This table holds the minimum direct gaps for 18 crystals that contain oxygen. None of it is measured: the numbers were computed with RPBE, using GPAW 26.7.0. We did not relax the structures again here. They come from an earlier relaxation with PBE. Keep in mind that the mean atomic mass is fixed by the formula and is not an output of the calculations. Keep in mind that these calculations say nothing about whether every one of these crystals can actually be made. Some exist only on paper.

\begin{tabular}{lrrr}
\hline
crystal & structure & minimum direct gap (eV) & mean atomic mass (u) \\
\hline
Zn3CdO4 & Cm & 0.42 & 47 \\
LaLuGa2O6 & P4/mmm & 3.38 & 55 \\
ScGaO3 & Cm & 2.87 & 33 \\
Mn4HgO8 & C2/m & 0.41 & 42 \\
TaAlPb2O6 & Pmm2 & 1.61 & 72 \\
KHf2BiO6 & Pmm2 & 3.33 & 70 \\
YGa3O6 & R3 & 2.90 & 39 \\
Ca2TiSnO6 & P4/mmm & 3.08 & 34 \\
BiNO4 & I4\_1/amd & 2.71 & 48 \\
LaLu2BiO6 & Pm & 3.27 & 79 \\
V2Tl4O7 & P-3m1 & 2.59 & 79 \\
Li2TaPO6 & R3 & 3.57 & 32 \\
ZrSiO4 & I4\_1/a & 4.07 & 31 \\
LaLuO3 & P3m1 & 4.44 & 72 \\
Si3SnO8 & C2 & 3.54 & 28 \\
TaNbO5 & I4mm & 1.12 & 51 \\
HfO2 & P2\_1/c & 4.16 & 70 \\
ZrHfPb2O6 & P4/mmm & 2.46 & 78 \\
\hline
\end{tabular}

Of all the entries, LaLuO3 has the largest minimum direct gap, at 4.44 eV, and Mn4HgO8 has the smallest, at 0.41 eV. Plotting the mean atomic mass against the minimum direct gap for this set gives no clear pattern. If we take only the 3 crystals that contain lutetium, the minimum direct gap averages 3.70 eV. Over the remaining crystals it averages 2.59 eV.